Below are 15 crystals that contain lead with their effective electron mass and minimum direct gap. The values come from r2SCAN+rVV10 calculations run in VASP. Before these calculations, the structures had been relaxed with PBE. The mean atomic mass is not a calculated result. It follows from the chemical formula.

| crystal | structure | electron mass (mₑ) | mean atomic mass (u) | minimum direct gap (eV) |
|---|---|---|---|---|
| Sc2ZrPbO6 | Pmn2_1 | 5.23 | 48.43 | 3.45 |
| TaPb2BiO6 | Amm2 | 0.57 | 90.03 | 2.27 |
| TiSnPb2O6 | Amm2 | 0.47 | 67.70 | 2.13 |
| ScPb2BiO6 | Fm-3m | 0.45 | 76.43 | 2.25 |
| CdPb3Te3S | Pmm2 | 0.45 | 143.61 | 1.03 |
| Sr2ZrPbO6 | C2/m | 0.38 | 56.97 | 2.35 |
| Ba2ZrPbO6 | Fm-3m | 0.37 | 66.91 | 2.47 |
| CdPbSe2 | P3m1 | 0.36 | 119.39 | 1.81 |
| CdPbTe2 | P3m1 | 0.33 | 143.70 | 1.56 |
| TiSnPb2O6 | Fm-3m | 0.31 | 67.70 | 2.98 |
| ScPb2SbO6 | Fm-3m | 0.31 | 67.71 | 3.17 |
| SrCd4PbO6 | Cmmm | 0.26 | 70.04 | 1.65 |
| SnPb4SeS4 | I4mm | 0.24 | 115.47 | 0.49 |
| ZnPbS2 | R-3m | 0.22 | 84.17 | 1.28 |
| HgPbS2 | R-3m | 0.19 | 117.98 | 1.09 |

The minimum direct gap is largest for Sc2ZrPbO6, at 3.45 eV, and smallest for SnPb4SeS4, at 0.49 eV. In most pairs of crystals, the one with the larger minimum direct gap has the lower mean atomic mass.

CdPbTe2 and SnPb4SeS4 go against this. Although CdPbTe2 has the larger minimum direct gap of the two (1.56 eV and 0.49 eV), its mean atomic mass of 143.70 u is higher than the 115.47 u of SnPb4SeS4. Of the crystals listed, 4 contain sulfur. Their mean minimum direct gap is 0.97 eV, while the remaining crystals average 2.37 eV.